# Crystals that contain silver: mean nearest-neighbour distance and formation energy

We report here the mean nearest-neighbour distance and formation energy of 6 crystals that contain silver, each calculated with LDA in SIESTA.

| crystal | structure | mean nearest-neighbour distance (Å) | formation energy (eV/atom) |
|---|---|---|---|
| CsRbInAgCl6 | F-43m | 2.728 | −1.78 |
| Al4NiAgRu2 | R-3m | 2.492 | −0.51 |
| LiAgS2 | Pnnm | 2.437 | −0.55 |
| InAgS2 | P3m1 | 2.433 | −0.45 |
| Li2AgPSe4 | I-42m | 2.343 | −0.52 |
| YAgO2 | R-3m | 2.082 | −2.58 |

No clear relation between mean nearest-neighbour distance and formation energy is apparent in this table. Of all entries, CsRbInAgCl6 has the largest mean nearest-neighbour distance (2.728 Å) and YAgO2 the smallest (2.082 Å).